The band gap and density of crystals of space group P3m1 that contain sulfur

The table lists the band gap and density of 16 crystals of space group P3m1 that contain sulfur. All values were calculated with PBEsol in VASP 6.6.1.

\begin{tabular}{lrr}
\hline
crystal & band gap (eV) & density (g/cm³) \\
\hline
BeSnS2 & 0.597 & 3.68 \\
Mg3Cd3TeS5 & 0.185 & 3.86 \\
Mg3HgTe3S & 0.594 & 4.65 \\
ScAgSO & 0.000 & 4.78 \\
Ge2SnS3 & 0.200 & 4.81 \\
MgBeHg2S4 & 0.204 & 5.36 \\
NaCu4Se3S & 0.000 & 5.54 \\
MgZn2Hg3S6 & 0.340 & 5.76 \\
Cd3HgTe2S2 & 0.000 & 6.03 \\
In3TeSeS & 0.000 & 6.40 \\
CdHg2S3 & 0.000 & 6.67 \\
ZnHg2S3 & 0.000 & 6.68 \\
Hg5PbS6 & 0.000 & 7.24 \\
ZnHg3Te2S2 & 0.000 & 7.25 \\
HgSnPbS3 & 0.000 & 7.44 \\
HfSnSO & 0.000 & 7.98 \\
\hline
\end{tabular}

- Crystals with a higher density mostly have a smaller band gap. This is a tendency, not a strict rule.
- Against this tendency, the band gap of MgZn2Hg3S6 (0.340 eV) is larger than that of ScAgSO (0.000 eV), although MgZn2Hg3S6 has a higher density (5.76 g/cm³ against 4.78 g/cm³).
- The crystals that contain magnesium number 4. A mean density of 4.91 g/cm³ is found for them, against 6.21 g/cm³ for the rest.
- At the top of the range in density stands HfSnSO, with 7.98 g/cm³. At the bottom stands BeSnS2, with 3.68 g/cm³.